I ran LDA calculations in Elk on 6 crystals of two elements, and the table below collects their band gaps. The crystal structures were relaxed beforehand with PBEsol. The column for mean atomic mass is derived from each formula, not computed.

| crystal | structure | mean atomic mass (u) | band gap (eV) |
|---|---|---|---|
| Li3N | P6/mmm | 9 | 1.127 |
| NbIr | P4/mmm | 143 | 0.000 |
| AgPt | WC type | 151 | 0.000 |
| WMo | P4/nmm | 140 | 0.000 |
| SrTe | rock salt | 108 | 1.551 |
| Si5Ge3 | P-4m2 | 45 | 0.385 |

The band gap and the mean atomic mass tend to move in opposite directions in this table. I note an exception in SrTe and Li3N. The band gap is 1.551 eV for SrTe and 1.127 eV for Li3N, and the mean atomic mass is 108 u and 9 u, so the mean atomic mass of SrTe is higher.